Calculated density and mean nearest-neighbour distance for a set of crystals of space group P6_3/mmc that contain boron

We report density and mean nearest-neighbour distance of 8 crystals of space group P6_3/mmc that contain boron, all computed with r2SCAN using the unnamed code.

\begin{tabular}{lrr}
\hline
crystal & density (g/cm³) & mean nearest-neighbour distance (Å) \\
\hline
RuB2 & 7.66 & 1.9622 \\
Ba3BPO3 & 4.65 & 2.1475 \\
OsB2 & 12.98 & 1.9773 \\
InGeB & 5.78 & 2.4687 \\
Zr2RuB & 7.42 & 2.4912 \\
ReB2 & 12.67 & 1.9566 \\
Ru2B3 & 8.33 & 2.0505 \\
IrB2 & 12.46 & 2.0275 \\
\hline
\end{tabular}

Among these crystals, Zr2RuB shows the largest mean nearest-neighbour distance and ReB2 the smallest, with 2.4912 Å and 1.9566 Å. Where the mean nearest-neighbour distance is larger, the density is usually lower. The trend does not hold for Zr2RuB and Ba3BPO3: with a larger mean nearest-neighbour distance (2.4912 Å against 2.1475 Å), Zr2RuB has a higher density (7.42 g/cm³ against 4.65 g/cm³). RuB2 and OsB2 have nearly the same mean nearest-neighbour distance (1.9622 Å and 1.9773 Å) but clearly different densities (7.66 g/cm³ and 12.98 g/cm³).